### Minimum direct gap and effective electron mass of crystals of four elements

For 9 crystals of four elements, the table gives the minimum direct gap and effective electron mass as calculated with PBE in SIESTA. All crystal structures had been relaxed with another method, LDA, before these runs.

| crystal | minimum direct gap (eV) | electron mass (mₑ) |
|---|---|---|
| Zn2CdHg2Te5 (Cm) | 0.574 | 0.048 |
| AlIn4As2P3 (R3m) | 0.763 | 0.069 |
| K5AuSbP (P6_3mc) | 0.899 | 0.263 |
| SiGeSnN4 (P2_1/m) | 2.017 | 0.295 |
| Na2H2SeO (Pm) | 2.780 | 0.339 |
| Ba2ScTaO6 (P4/mmm) | 1.178 | 0.425 |
| ZrHfNi2Sn2 (R3m) | 0.955 | 0.537 |
| Cs2LiLuCl6 (R-3m) | 5.181 | 1.206 |
| Sr2TiSnO6 (P4mm) | 3.336 | 3.284 |

Crystals with a larger minimum direct gap mostly have a larger effective electron mass as well. Compare SiGeSnN4 and ZrHfNi2Sn2: the minimum direct gap of SiGeSnN4 is larger (2.017 eV against 0.955 eV), but its effective electron mass is smaller (0.295 mₑ against 0.537 mₑ). Sr2TiSnO6 tops the table in effective electron mass with 3.284 mₑ, while Zn2CdHg2Te5 is at the bottom with 0.048 mₑ.